**Volume per atom, basal-plane product of resistivity and mean free path, density and Drude plasma energy of crystals of two elements**

The rows hold 14 crystals of two elements. Their volume per atom, basal-plane product of resistivity and mean free path, density and Drude plasma energy are calculated values, obtained with r2SCAN in the unnamed code.

| crystal | volume per atom (Å³) | basal-plane product of resistivity and mean free path (×10⁻¹⁶ Ω m²) | density (g/cm³) | Drude plasma energy (eV) |
|---|---|---|---|---|
| Ni4Mo (I4/m) | 11.325 | 12.3 | 9.698 | 3.26 |
| Ti2C (CdI2 type) | 13.279 | 11.5 | 4.491 | 3.52 |
| Ga2Re (P6_3/mmc) | 16.005 | 17.0 | 11.262 | 3.66 |
| Ti2O (CdI2 type) | 12.107 | 21.0 | 5.108 | 3.80 |
| Ta3In (P4/mmm) | 18.710 | 14.1 | 14.592 | 3.91 |
| AgPt (I4_1/amd) | 16.155 | 16.8 | 15.570 | 4.22 |
| TaC (WC type) | 11.495 | 6.0 | 13.937 | 5.51 |
| NiCu (R-3m) | 10.841 | 5.7 | 9.361 | 5.63 |
| PdTe (NiAs type) | 21.752 | 13.3 | 8.932 | 5.64 |
| MoB2 (I4_1/amd) | 8.670 | 5.5 | 7.506 | 7.22 |
| CuMo (P4/mmm) | 13.567 | 4.9 | 9.761 | 7.63 |
| NbB2 (I4_1/amd) | 9.212 | 6.1 | 6.882 | 8.23 |
| IrRu (WC type) | 13.851 | 5.1 | 17.581 | 8.24 |
| IrRu5 (P-6m2) | 13.611 | 5.1 | 14.184 | 8.26 |

Where the Drude plasma energy is higher, the basal-plane product of resistivity and mean free path is mostly smaller. Compare AgPt with Ti2C. The Drude plasma energy is 4.22 eV for AgPt and 3.52 eV for Ti2C. The basal-plane product of resistivity and mean free path is 16.8 ×10⁻¹⁶ Ω m² and 11.5 ×10⁻¹⁶ Ω m². So AgPt has the higher Drude plasma energy and yet the larger basal-plane product of resistivity and mean free path. NiCu and PdTe match in Drude plasma energy (5.63 eV, 5.64 eV) but not in basal-plane product of resistivity and mean free path (5.7 ×10⁻¹⁶ Ω m², 13.3 ×10⁻¹⁶ Ω m²). The highest Drude plasma energy belongs to IrRu5 (8.26 eV), and the lowest Drude plasma energy to Ni4Mo (3.26 eV).